**Results for point defects in crystals that contain oxygen: maximum shift of a host atom, outward shift of the neighbours and gap between filled and empty levels**

For 10 point defects in crystals that contain oxygen, the table gives the maximum shift of a host atom, outward shift of the neighbours and gap between filled and empty levels as calculated with PBE. The calculations were run in Quantum ESPRESSO.

| crystal | crystal structure | defect | max. shift of a host atom (Å) | mean outward shift of neighbours (Å) | gap between filled and empty levels (eV) |
|---|---|---|---|---|---|
| KTaO3 | P4/mmm | Ta vacancy, −1% biaxial strain in the (001) plane, cell of 29 atoms | 0.17 | 0.1 | 0.000 |
| Hf2SiGeO8 | I-4 | Si-on-Hf antisite (site 2 of 2), cell of 24 atoms | 0.35 | 0.0 | 2.739 |
| ZrHfO4 | P-4m2 | Zr vacancy, +2.4% biaxial strain in the (001) plane, cell of 23 atoms | 0.21 | 0.1 | 0.325 |
| ZrO2 | P4_2/nmc | O vacancy, cell of 23 atoms | 0.10 | -0.1 | 1.075 |
| ZrHf3O8 | I-42m | Zr-on-Hf antisite (site 1 of 2), cell of 24 atoms | 0.02 | 0.0 | 4.419 |
| ZnGeO3 | R-3 | Ge vacancy, cell of 39 atoms | 0.47 | 0.2 | 0.000 |
| MgMo2P2O10 | P1 | P vacancy (site 1 of 2), cell of 29 atoms | 0.52 | 0.3 | 0.239 |
| InAgO2 | R-3m | O vacancy, cell of 27 atoms | 0.48 | -0.1 | 1.016 |
| CaSO4 | F-43m | O vacancy, cell of 23 atoms | 0.32 | -0.3 | 4.209 |
| MnGeO3 | R3c | Mn vacancy, cell of 39 atoms | 0.25 | 0.1 | 0.000 |

If only the 3 crystals that contain hafnium are considered, the mean gap between filled and empty levels is 2.494 eV. The remaining crystals give a mean of 0.934 eV. As a general tendency, the outward shift of the neighbours and the gap between filled and empty levels move in opposite directions: crystals whose outward shift of the neighbours is larger usually have a smaller gap between filled and empty levels. One exception is the Si-on-Hf antisite in Hf2SiGeO8 compared with the O vacancy in InAgO2: its outward shift of the neighbours is larger, 0.0 Å against -0.1 Å, but its gap between filled and empty levels of 2.739 eV is larger than the 1.016 eV of the O vacancy in InAgO2. The comparison of the Zr-on-Hf antisite in ZrHf3O8 with the O vacancy in ZrO2 gives a further exception. Although the Zr-on-Hf antisite in ZrHf3O8 reaches a larger outward shift of the neighbours of 0.0 Å, compared with -0.1 Å for the O vacancy in ZrO2, its gap between filled and empty levels (4.419 eV) is larger than that of the O vacancy in ZrO2 (1.075 eV).